Below you will find 12 crystals of three elements. Their effective hole mass and minimum direct gap were calculated with LDA+SOC, and GPAW 26.7.0 was the program used. As a preparation step, all crystal structures were relaxed with PBEsol. Unlike the other columns, the mean atomic mass comes from the formula alone, not from the calculations.

```
crystal            hole mass (mₑ)  minimum direct gap (eV)  mean atomic mass (u)
Ga2BP3 (P3m1)                0.24                      0.9                    41
Al4As3P (Amm2)               0.24                      1.2                    45
AlGa2P3 (P3m1)               0.25                      1.8                    43
Zn3TeSe2 (I-4m2)             0.14                      0.6                    80
LiInO2 (I4_1/amd)            1.00                      2.5                    38
TiSnS4 (I-4)                 0.76                      1.1                    49
Ga3AsP2 (P3m1)               0.15                      1.0                    58
GaAlP2 (P-4m2)               0.27                      1.5                    40
Mg3TeSe2 (I-4m2)             0.43                      1.7                    60
Mg3Te2S (P3m1)               0.36                      1.2                    60
ZrTiS4 (I-4)                 2.01                      1.8                    45
RbAu3Se2 (P-3m1)             0.36                      1.3                   139
```

The largest minimum direct gap belongs to LiInO2, at 2.5 eV. At the other end sits Zn3TeSe2, whose minimum direct gap of 0.6 eV is the smallest in the table. As a general pattern, the effective hole mass tends to be larger where the minimum direct gap is larger. Some crystals may not follow it. Not every pair follows it. Compare AlGa2P3 and TiSnS4: the minimum direct gap of AlGa2P3 is 1.8 eV, that of TiSnS4 is 1.1 eV, but for the effective hole mass we find 0.25 mₑ for AlGa2P3 and 0.76 mₑ for TiSnS4, so the effective hole mass of AlGa2P3 is smaller.